Table: elastic constant C33, lattice parameter a and shear modulus of crystals of space group P3m1 that contain oxygen

Each row of the table is one of 6 crystals of space group P3m1 that contain oxygen. The columns hold elastic constant C33, lattice parameter a and shear modulus, and these were computed in the unnamed plane-wave code with LDA.

| crystal | C33 (GPa) | a (Å) | shear modulus (GPa) |
|---|---|---|---|
| Zn5CdS5O | 165 | 3.7024 | 21.3 |
| CaZnO2 | 133 | 3.4543 | 22.9 |
| ZnCdO2 | 224 | 3.3184 | 24.9 |
| Zn5CdO6 | 240 | 3.2227 | 35.2 |
| Mg2ZnCdO4 | 200 | 3.2784 | 35.4 |
| MgZnO2 | 182 | 3.2243 | 44.5 |

The shear modulus and the lattice parameter a tend to move in opposite directions. A crystal with a higher shear modulus usually has a smaller lattice parameter a. Not every pair fits. Compare Mg2ZnCdO4 (shear modulus 35.4 GPa, lattice parameter a 3.2784 Å) with Zn5CdO6 (shear modulus 35.2 GPa, lattice parameter a 3.2227 Å). The shear modulus is higher for Mg2ZnCdO4, and yet the lattice parameter a is larger. The highest shear modulus in this set belongs to MgZnO2, and the lowest shear modulus belongs to Zn5CdS5O. Their values are 44.5 GPa and 21.3 GPa.